# Calculated minimum optical phonon frequency, mean nearest-neighbour distance, density and maximum zone-centre phonon frequency without LO shift of crystals of space group Amm2

For 10 crystals of space group Amm2, the table gives minimum optical phonon frequency, mean nearest-neighbour distance, density and maximum zone-centre phonon frequency without LO shift as calculated with PET-OMat-S in UPET.

| crystal | min. optical phonon at Γ (cm⁻¹) | mean nearest-neighbour distance (Å) | density (g/cm³) | max. phonon at Γ, no LO shift (cm⁻¹) |
|---|---|---|---|---|
| Li12Sc4SO11 | -131 | 1.968 | 2.311 | 671 |
| CrCoB2 | 238 | 1.976 | 6.741 | 759 |
| Ga4PN3 | 100 | 2.034 | 5.259 | 572 |
| NbFePb2O6 | 44 | 2.053 | 7.987 | 672 |
| In3Pt3BC | -26 | 2.361 | 9.135 | 673 |
| NiPd5Si2Ge | 38 | 2.425 | 9.304 | 362 |
| Ga4As3P | 57 | 2.441 | 4.813 | 323 |
| Ge3Pb4C | 21 | 2.567 | 7.392 | 393 |
| AlGa7Au4 | 38 | 2.660 | 9.184 | 240 |
| Mg14ZnIn | 58 | 3.119 | 2.428 | 257 |

With 238 cm⁻¹, CrCoB2 has the highest minimum optical phonon frequency in the table, while Li12Sc4SO11 has the lowest, -131 cm⁻¹. Across the table, the minimum optical phonon frequency and the density vary without a clear connection. Reading the table: each phonon frequency listed with a minus sign is imaginary. Where one appears, the structure is not stable as given.